Maximum gap near the Fermi level and maximum atomic spin moment of point defects in crystals that contain aluminium

The values in the table were obtained from HSEsol calculations in VASP 6.6.1 and cover the maximum gap near the Fermi level and maximum atomic spin moment of 12 point defects in crystals that contain aluminium. All structures used here had first been relaxed with r2SCAN.

| crystal | crystal structure | defect | max. gap near the Fermi level (eV) | max. spin moment of an atom (μB) |
|---|---|---|---|---|
| Sc2AlGaO6 | R3 | Sc vacancy (site 1 of 2), cell of 39 atoms | 4.138 | 0.635 |
| AlGaO3 | R32 | Ga vacancy, cell of 39 atoms | 3.711 | 0.591 |
| Al2SiO5 | P-1 | Al-on-Si antisite (site 1 of 2), cell of 32 atoms | 6.827 | 0.486 |
| TaNb3Al4O16 | Immm | Ge-doped, cell of 24 atoms | 1.507 | 0.410 |
| Li3AlH6 | R-3 | Ge-doped, cell of 40 atoms | 2.150 | 0.235 |
| ScAl2BiO6 | R3 | Bi vacancy, cell of 39 atoms | 3.588 | 0.222 |
| AlBAs2 | I2_12_12_1 | As vacancy (site 3 of 3), cell of 31 atoms | 0.752 | 0.156 |
| AlP | wurtzite | Si-doped, cell of 36 atoms | 1.957 | 0.152 |
| Al4As3P | Amm2 | P interstitial, cell of 65 atoms | 0.897 | 0.134 |
| Al2In3As3P2 | R3m | As vacancy (site 2 of 3), cell of 29 atoms | 0.410 | 0.073 |
| Al3AsP2 | P3m1 | Te-doped, cell of 54 atoms | 1.713 | 0.023 |
| Al3Ga4Sb7 | R3m | Sb-on-Ga antisite (site 4 of 4), cell of 42 atoms | 0.425 | 0.001 |

- On the whole, the maximum gap near the Fermi level was larger where the maximum atomic spin moment was larger, although the tendency was not strict.
- The As vacancy in AlBAs2 did not follow this tendency. Its maximum atomic spin moment was larger than that of Te-doped Al3AsP2 (0.156 μB against 0.023 μB), yet its maximum gap near the Fermi level was smaller, at 0.752 eV against 1.713 eV.
- Ge-doped TaNb3Al4O16 and the Bi vacancy in ScAl2BiO6 were a further exception: Ge-doped TaNb3Al4O16 had the larger maximum atomic spin moment of the two (0.410 μB against 0.222 μB), yet its maximum gap near the Fermi level was smaller than that of the Bi vacancy in ScAl2BiO6 (1.507 eV against 3.588 eV).